Calculated density and band gap of crystals of space group P-4m2

The table below lists the density and band gap of 8 crystals of space group P-4m2, as calculated with PBE in the unnamed plane-wave code.

| crystal | density (g/cm³) | band gap (eV) |
|---|---|---|
| HfTi3O8 | 5.94 | 2.4 |
| GaIn5As6 | 5.26 | 0.0 |
| CaZr2N2 | 4.12 | 0.0 |
| In2Sb3O | 6.42 | 0.0 |
| Mg3CdTe4 | 4.14 | 1.8 |
| Ga3AlAs4 | 4.70 | 0.5 |
| Zn2Sn5N | 6.57 | 0.0 |
| Ga3InN4 | 6.19 | 0.7 |

There is no obvious connection here between band gap and density.